### Computed values for crystals that contain boron: formation energy and minimum direct gap

The formation energy and minimum direct gap of 19 crystals that contain boron are shown below. They were computed with VASP at the r2SCAN level.

<table>
<tr><th>crystal</th><th>structure</th><th>formation energy (eV/atom)</th><th>minimum direct gap (eV)</th></tr>
<tr><td>Al2B3Sb5</td><td>Imm2</td><td>0.22</td><td>0.26</td></tr>
<tr><td>B4AsN3</td><td>Cm</td><td>-0.41</td><td>0.44</td></tr>
<tr><td>B5SbAs2P2</td><td>Imm2</td><td>-0.09</td><td>0.57</td></tr>
<tr><td>Y6ScBN8</td><td>P2/m</td><td>-1.44</td><td>0.74</td></tr>
<tr><td>B6AsN5</td><td>Cm</td><td>-0.64</td><td>1.45</td></tr>
<tr><td>B4AsP3</td><td>Amm2</td><td>-0.38</td><td>1.46</td></tr>
<tr><td>Sc2PbB2Se7</td><td>R32</td><td>-0.76</td><td>2.20</td></tr>
<tr><td>AlInB2N4</td><td>P-4m2</td><td>-0.62</td><td>2.22</td></tr>
<tr><td>YScB2S6</td><td>R-3</td><td>-1.34</td><td>2.37</td></tr>
<tr><td>GaB2N3</td><td>P3m1</td><td>-0.73</td><td>2.70</td></tr>
<tr><td>B5As4P</td><td>R3m</td><td>-0.17</td><td>2.80</td></tr>
<tr><td>BSb</td><td>zinc blende</td><td>0.32</td><td>2.83</td></tr>
<tr><td>Ga2B3N5</td><td>Cm</td><td>-0.80</td><td>4.19</td></tr>
<tr><td>Al2B3N5</td><td>R3m</td><td>-1.14</td><td>4.41</td></tr>
<tr><td>NaBO2</td><td>P2_1/c</td><td>-2.43</td><td>4.86</td></tr>
<tr><td>SrSc2B2O7</td><td>R32</td><td>-3.20</td><td>4.97</td></tr>
<tr><td>KBe2BBr2O3</td><td>R32</td><td>-2.47</td><td>5.51</td></tr>
<tr><td>NaBCl4</td><td>Cmcm</td><td>-1.42</td><td>6.61</td></tr>
<tr><td>KBe2BO3F2</td><td>R-3c</td><td>-3.07</td><td>6.98</td></tr>
</table>

Among these crystals, the formation energy is highest for BSb and lowest for SrSc2B2O7. The values are 0.32 eV/atom and -3.20 eV/atom. Crystals with a larger minimum direct gap mostly have a lower formation energy. BSb and Y6ScBN8 are an exception. BSb has the larger minimum direct gap (2.83 eV against 0.74 eV). Yet its formation energy is higher, at 0.32 eV/atom against -1.44 eV/atom. B5As4P is another exception. Its minimum direct gap of 2.80 eV is larger than that of B6AsN5 (1.45 eV), yet its formation energy of -0.17 eV/atom is higher than the -0.64 eV/atom of B6AsN5.